Listed are 6 films with (11-20) faces with their electron affinity, minimum direct gap and ionisation energy, as calculated with WC in PySCF 2.15.1. Before the calculations, each structure was relaxed with r2SCAN.

```json
[
  {"crystal": "Al2SbAs(11-20)", "crystal structure": "R3m", "film": "4.2 Å", "electron affinity (eV)": 3.7, "minimum direct gap (eV)": 1.85, "ionisation energy (eV)": 5.373},
  {"crystal": "Al2InAs3(11-20)", "crystal structure": "P3m1", "film": "8.2 Å", "electron affinity (eV)": 3.9, "minimum direct gap (eV)": 1.42, "ionisation energy (eV)": 5.120},
  {"crystal": "Cd2TeS(11-20)", "crystal structure": "R3m", "film": "8.7 Å", "electron affinity (eV)": 4.1, "minimum direct gap (eV)": 1.42, "ionisation energy (eV)": 5.483},
  {"crystal": "CdHgTeSe(11-20)", "crystal structure": "P3m1", "film": "9.1 Å", "electron affinity (eV)": 4.3, "minimum direct gap (eV)": 1.10, "ionisation energy (eV)": 5.378},
  {"crystal": "AlTlAsP(11-20)", "crystal structure": "P3m1", "film": "8.2 Å", "electron affinity (eV)": 4.1, "minimum direct gap (eV)": 1.08, "ionisation energy (eV)": 5.098},
  {"crystal": "AlBSb2(11-20)", "crystal structure": "R3m", "film": "8.0 Å", "electron affinity (eV)": 4.3, "minimum direct gap (eV)": 0.69, "ionisation energy (eV)": 4.761}
]
```

A larger electron affinity generally goes with a smaller minimum direct gap in this set. An exception: the electron affinity of CdHgTeSe(11-20) is larger than that of AlTlAsP(11-20) (4.3 eV against 4.1 eV), whereas its minimum direct gap is larger (1.10 eV against 1.08 eV). The minimum direct gap is largest for Al2SbAs(11-20), at 1.85 eV, and smallest for AlBSb2(11-20), at 0.69 eV. Averaged over the 3 crystals that contain arsenic, the minimum direct gap is 1.45 eV. For the rest it is 1.07 eV.